The table below gives the outward shift of the neighbours, defect formation energy and maximum shift of a host atom of 13 hafnium vacancies. All values come from SevenNet-0 calculations carried out in SevenNet.

| crystal | crystal structure | defect | mean outward shift of neighbours (Å) | defect formation energy (eV) | max. shift of a host atom (Å) |
|---|---|---|---|---|---|
| HfTi3O8 | P-4m2 | Hf vacancy, cell of 47 atoms | 0.141 | 15.439 | 0.3 |
| ZrHf4N5 | R3m | Hf vacancy (site 2 of 4), cell of 29 atoms | 0.254 | 2.232 | 0.3 |
| Hf4Ni4Si3Pb | P-43m | Hf vacancy (site 1 of 2), cell of 23 atoms | −0.136 | 3.243 | 0.1 |
| Hf5CN4 | R-3m | Hf vacancy (site 1 of 3), cell of 29 atoms | 0.113 | 2.329 | 0.1 |
| HfSiO4 | F-43m | Hf vacancy, cell of 23 atoms | 0.069 | 18.181 | 0.6 |
| HfTeS | – | Hf vacancy, sheet, cell of 35 atoms | 0.107 | 3.447 | 0.1 |
| Hf2Pd | I4/mmm | Hf vacancy, cell of 26 atoms | −0.026 | 2.481 | 0.2 |
| Hf2Si3C5 | P3m1 | Hf vacancy (site 1 of 2), cell of 29 atoms | 0.066 | 8.059 | 0.3 |
| HfO2 | P4_2/nmc | Hf vacancy, +2.25% biaxial strain in the (001) plane, cell of 23 atoms | 0.404 | 15.479 | 0.4 |
| SrHfO3 | cubic perovskite | Hf vacancy, cell of 39 atoms | 0.026 | 16.550 | 0.3 |
| ZrHf2TiN4 | P2/m | Hf vacancy (site 2 of 2), cell of 31 atoms | 0.102 | 2.704 | 0.1 |
| HfTiO4 | P2_1 | Hf vacancy, cell of 23 atoms | 0.262 | 15.583 | 0.5 |
| Zr3HfO8 | P-4m2 | Hf vacancy, cell of 47 atoms | 0.426 | 15.953 | 0.4 |

The defect formation energy spans a range from 2.232 eV for the Hf vacancy in ZrHf4N5 to 18.181 eV for the Hf vacancy in HfSiO4. The table shows a general tendency for the maximum shift of a host atom to rise as the defect formation energy rises.

Compare the Hf vacancy in HfTeS with the Hf vacancy in ZrHf4N5. The defect formation energy of the Hf vacancy in HfTeS is higher (3.447 eV against 2.232 eV), while its maximum shift of a host atom is smaller (0.1 Å against 0.3 Å). Likewise, the Hf vacancy in SrHfO3 reaches a higher defect formation energy than the Hf vacancy in HfO2 (16.550 eV versus 15.479 eV) and still has a smaller maximum shift of a host atom, with 0.3 Å against 0.4 Å. The mean defect formation energy is 16.198 eV among the 6 crystals that contain oxygen and 3.499 eV among the others.